## Bulk modulus, elastic constant C44 and mean nearest-neighbour distance across crystals that contain gallium

Here we turn to 12 crystals that contain gallium. Their bulk modulus, elastic constant C44 and mean nearest-neighbour distance, as calculated with PET-OMat-S in UPET 0.3.1, are listed in the table that follows.

| crystal | structure | bulk modulus (GPa) | C44 (GPa) | mean nearest-neighbour distance (Å) |
|---|---|---|---|---|
| Ru3GaC | Pm-3m | 241.38 | 104.5 | 2.18 |
| GaNiCu | P3m1 | 128.78 | 37.0 | 2.49 |
| Ga2Pb | cubic Laves | 37.36 | 1.4 | 3.11 |
| Ga3Mo2 | P4/m | 149.77 | 75.8 | 2.58 |
| Ga2InBi2P | I-4m2 | 39.17 | 22.9 | 2.66 |
| MnGaCu2Te4 | I-4 | 47.52 | 17.5 | 2.61 |
| TiGa12 | Im-3 | 56.08 | 12.3 | 2.82 |
| Mg4GaNi5 | P4/m | 96.39 | 75.0 | 2.55 |
| Al2GaAs3 | P-3m1 | 73.83 | 38.3 | 2.66 |
| Al2GaN3 | I-4m2 | 183.04 | 164.7 | 1.92 |
| Sc2Ga3InN6 | R3 | 140.15 | 51.7 | 2.01 |
| AlGa2As2P | P3m1 | 66.33 | 36.5 | 2.43 |

The table suggests that the bulk modulus generally follows the elastic constant C44: crystals whose elastic constant C44 is higher mostly have a bulk modulus that is higher too. The tendency does not hold for Ga2InBi2P and TiGa12. With a higher elastic constant C44 (22.9 GPa against 12.3 GPa), Ga2InBi2P still has a lower bulk modulus (39.17 GPa against 56.08 GPa). The elastic constant C44 is highest for Al2GaN3, where it reaches 164.7 GPa, and lowest for Ga2Pb, where it comes to 1.4 GPa.